# Volume per atom, band gap and formation energy of crystals of space group Imm2 that contain oxygen

For 10 crystals of space group Imm2 that contain oxygen, the volume per atom, band gap and formation energy were calculated with PBEsol, using VASP 6.6.1. The results are gathered in the table below.

```
crystal	volume per atom (Å³)	band gap (eV)	formation energy (eV/atom)
CaHfAl2O6	9.9	4.1	-3.25
HfAl2PbO6	10.4	2.9	-2.75
MgSc2ZnAl2O8	10.7	3.7	-3.01
SiGeSnPbO8	10.8	0.5	-1.70
NbIr2RuO8	10.9	0.0	-1.41
Nb2CO	11.0	0.0	-1.21
ScGaCu2O4	11.8	1.4	-1.89
In4AgAu3O8	14.7	0.0	-1.06
K4HfCO6	17.4	3.3	-2.08
Cd3Pb5O8	19.3	1.4	-0.98
```

- Of all the crystals listed, Cd3Pb5O8 has the largest volume per atom, at 19.3 Å³. The smallest volume per atom belongs to CaHfAl2O6, at 9.9 Å³.
- Crystals with a higher formation energy tend to have a larger volume per atom as well.
- We should not read too much into this tendency. For NbIr2RuO8 the formation energy is -1.41 eV/atom and for K4HfCO6 it is -2.08 eV/atom, so NbIr2RuO8 has the higher formation energy. Its volume per atom, however, is smaller, at 10.9 Å³ against 17.4 Å³.